**Point defects in crystals that contain tellurium: maximum shift of a host atom and defect formation energy**

The 11 point defects in crystals that contain tellurium in the table are listed with their maximum shift of a host atom and defect formation energy. These were obtained from calculations with PET-MAD-S 1.6 in UPET 0.3.1.

| crystal | crystal structure | defect | max. shift of a host atom (Å) | defect formation energy (eV) |
|---|---|---|---|---|
| Mg2TeS | P-4m2 | F interstitial, cell of 33 atoms | 0.33 | -4.6 |
| MgHgTeSe | R3m | F interstitial, cell of 29 atoms | 0.53 | -3.9 |
| Zn2TeS | R3m | S-on-Te antisite, cell of 28 atoms | 0.22 | -1.0 |
| Bi4Sb2Te9 | – | Bi-on-Sb antisite, sheet, cell of 30 atoms | 0.10 | -0.3 |
| CdPb3Te2Se2 | R-3m | Te-on-Se antisite, cell of 32 atoms | 0.13 | 0.4 |
| GaTe | – | Te-on-Ga antisite, sheet, cell of 36 atoms | 0.78 | 1.5 |
| ZnHg4Te5 | R3m | Te vacancy (site 2 of 5), cell of 29 atoms | 2.22 | 1.6 |
| Pb3TeSe2 | P2/m | Se vacancy (site 3 of 3), cell of 23 atoms | 0.25 | 2.5 |
| Zn4Te2SeS | P3m1 | Te vacancy (site 1 of 2), cell of 31 atoms | 1.10 | 3.3 |
| ZnCd2TeSe2 | P3m1 | Zn-on-Te antisite, cell of 24 atoms | 0.07 | 3.7 |
| Mg3CdTeS3 | P3m1 | S vacancy (next to 3 Cd and 1 Mg), cell of 31 atoms | 0.82 | 3.7 |

Averaged over the 3 crystals that contain magnesium, the defect formation energy is -1.6 eV. Averaged over the others, it is 1.5 eV. The defect formation energy does not follow the maximum shift of a host atom in any evident way in this table. The defects are neutral, and their energies refer to atoms exchanged with the pure elements.